# Calculated band gaps of crystals of space group P3m1

We calculated the band gaps of 8 crystals of space group P3m1 with LDA, using Quantum ESPRESSO 7.5. The results are collected in the table. The calculations used structures that had first been relaxed with PBE. The mean atomic mass in the table is not a result of the calculations. It follows directly from the formula.

```
crystal    band gap (eV)  mean atomic mass (u)
AlGa3PN3             0.0                 38.64
HfTi2TaN4            0.0                 63.90
GaCuO2               0.0                 41.32
GePb3C2              0.0                119.71
GaSbN2               0.2                 54.87
Cu2BrCl              0.3                 60.61
MgZn5O6              0.9                 37.27
CdZnS2               1.0                 60.48
```

The mean atomic mass does not follow the band gap in any clear way here. The 3 crystals that contain gallium have a mean band gap of 0.1 eV. For the others, the mean is 0.4 eV.